## Summary of calculated mean nearest-neighbour distance and formation energy in crystals of space group I-4m2

We calculated the mean nearest-neighbour distance and formation energy of 7 crystals of space group I-4m2 with LDA, using SIESTA, and collect the results here.

| crystal | mean nearest-neighbour distance (Å) | formation energy (eV/atom) |
|---|---|---|
| ZnHg4S5 | 2.4673 | -0.45 |
| CdHg4S5 | 2.5189 | -0.43 |
| In2CuBiSe2 | 2.5778 | -0.16 |
| In2AgBiSe2 | 2.6636 | -0.16 |
| In2AuBiSe2 | 2.6639 | -0.05 |
| GeSb2Te2Se2 | 2.8744 | -0.03 |
| Si2Ge3Pb | 2.4620 | 0.17 |

The formation energy is highest for Si2Ge3Pb, with 0.17 eV/atom, and lowest for ZnHg4S5, with -0.45 eV/atom. The formation energy and the mean nearest-neighbour distance do not show any clear connection across these crystals.

Keep in mind that such calculations say nothing about whether every one of these crystals can be made, and some are known only from theory.